## Calculated net spin moment per atom and density of states near the Fermi level of crystals of space group P4/mmm that contain nickel

The table below lists the calculated net spin moment per atom and density of states near the Fermi level of 8 crystals of space group P4/mmm that contain nickel, obtained with vdW-DF-C09 in SIESTA 5.4.2. These values were computed on structures relaxed beforehand with PBEsol.

| crystal | net moment per atom (μB) | DOS within 0.2 eV of the Fermi level (states/eV per atom) |
|---|---|---|
| MnNi6Pt | 0.77 | 1.6 |
| NiPt | 0.51 | 1.5 |
| MnNi6Pd | 0.78 | 1.5 |
| MnCoNi6 | 1.07 | 1.2 |
| MnFeNi6 | 1.18 | 0.8 |
| Mn2NiPd | 2.16 | 0.6 |
| Fe2NiPd | 1.62 | 0.6 |
| Mn4Al5Ni | 0.86 | 0.5 |

Reading down the column, MnNi6Pt has the highest density of states near the Fermi level, 1.6 states/eV per atom, and Mn4Al5Ni the lowest, 0.5 states/eV per atom. If the rows are compared pairwise, the one with the larger net spin moment per atom usually has the lower density of states near the Fermi level. Compare MnFeNi6 with Mn4Al5Ni. With 1.18 μB against 0.86 μB, MnFeNi6 has the larger net spin moment per atom, and still its density of states near the Fermi level is higher: 0.8 states/eV per atom against 0.5 states/eV per atom.